Table of mean nearest-neighbour distance, Young's modulus and bulk modulus for crystals of space group Cm that contain nitrogen

For 15 crystals of space group Cm that contain nitrogen, mean nearest-neighbour distance, Young's modulus and bulk modulus were calculated with PET-MAD-S 1.6 in UPET and are given in the table.

```
crystal      mean nearest-neighbour distance (Å)  Young's modulus (GPa)  bulk modulus (GPa)
Ga6SbAs3N2                                2.2559                  111.7                  84
Zr5HfN6                                   2.2742                  408.8                 239
Ag3Te2C3SN3                               1.6227                   14.1                  24
AlIn5AsPN4                                2.1564                  114.9                 105
AlGa2SbN2                                 2.0747                  149.0                 108
NbMoN2                                    2.1804                  453.4                 288
ZrTa2Nb3N6                                2.1935                  433.2                 243
Ga5AsN4                                   1.9991                  215.8                 149
Zr2NbSiN2                                 2.1301                  118.3                 118
Sc5GaN6                                   2.0739                  171.3                 151
ScGa2In3N6                                2.0309                  171.2                 151
ZrHf5AlGaN2                               2.3588                  217.0                 130
Y5GaN6                                    2.1888                  134.5                 122
Ga2B3N5                                   1.6358                  495.1                 289
TaNb3N5                                   2.1057                  339.2                 260
```

In mean nearest-neighbour distance, the table spanned 1.6227 Å (Ag3Te2C3SN3) to 2.3588 Å (ZrHf5AlGaN2). The data gave no sign of a clear link between Young's modulus and mean nearest-neighbour distance.